For 15 crystals that contain bromine, the table gives the minimum direct gaps as calculated with GLLB-SC in GPAW. The structures come from a prior relaxation with PBEsol. Only the mean atomic mass derives from the formula itself, not from the calculations.

```
crystal	mean atomic mass (u)	minimum direct gap (eV)
NaBr (rock salt)	51	7.9
SrBrF (P4/nmm)	62	8.7
LiAg2BrCl2 (P3m1)	62	3.6
In2BrN (R3m)	81	1.3
RbBr (rock salt)	83	8.5
RbBr (CsCl type)	83	8.0
CuAgBr2 (R3m)	83	2.0
MgSnPbBr6 (P312)	92	3.5
Cs2TeBr6 (Fm-3m)	97	3.4
CsCdBr3 (P6_3/mmc)	97	5.0
Cs2AgSbBr6 (Fm-3m)	97	2.6
PbBrF (P4/nmm)	102	4.6
CsPbBr3 (Pnma)	116	5.0
PbBr2 (Pnma)	122	5.4
TlBr (rock salt)	142	3.6
```

Knowing the mean atomic mass of a crystal here says little about its minimum direct gap. Averaged over the 3 crystals that contain silver, the minimum direct gap is 2.7 eV, compared with 5.4 eV for the rest. With 8.7 eV, SrBrF tops the table in minimum direct gap, and In2BrN comes last with 1.3 eV.